### Table of ionisation energy and electron affinity: sheets that contain selenium

The table lists ionisation energy and electron affinity for 14 sheets that contain selenium, calculated with PBE0@PBE in GPAW. All crystal structures had first been relaxed with PBE+D3(BJ).

| crystal | form | ionisation energy (eV) | electron affinity (eV) |
|---|---|---|---|
| Sb2TeSe2 | single layer | 5.995 | 4.123 |
| HfSe2 | 3 layers | 6.252 | 4.436 |
| Hf3Se2S4 | 2 layers | 6.661 | 4.487 |
| WMoSe4 | 3 layers | 5.450 | 3.311 |
| Bi2Se3 | 3 layers | 5.954 | 4.779 |
| W2Se3S | 2 layers | 5.293 | 2.964 |
| BiSbTe2Se | 2 layers | 5.282 | 4.115 |
| Zr3HfSe8 | 2 layers | 6.303 | 4.506 |
| WSe2 | 3 layers | 5.394 | 3.223 |
| InSe | 2 layers | 6.364 | 4.089 |
| Hf2SnSe3S3 | 2 layers | 6.745 | 4.931 |
| As2Se3 | 2 layers | 5.752 | 3.952 |
| InBiSe3 | 2 layers | 6.198 | 4.677 |
| MoTeSe | 2 layers | 4.636 | 2.952 |

Electron affinity ranges from 2.952 eV for MoTeSe to 4.931 eV for Hf2SnSe3S3. By and large, the crystals with the larger electron affinity are also those with the higher ionisation energy. Bi2Se3 and InSe break the pattern. The electron affinity of Bi2Se3 is larger (4.779 eV against 4.089 eV), but its ionisation energy is lower (5.954 eV against 6.364 eV). BiSbTe2Se and WMoSe4 are another exception. BiSbTe2Se has the larger electron affinity (4.115 eV against 3.311 eV), yet its ionisation energy is lower than that of WMoSe4 (5.282 eV against 5.450 eV). The 3 entries that contain tungsten average 3.166 eV in electron affinity, against 4.277 eV for all other entries. Electron affinity barely separates BiSbTe2Se from InSe (4.115 eV, 4.089 eV). Ionisation energy does: 5.282 eV against 6.364 eV.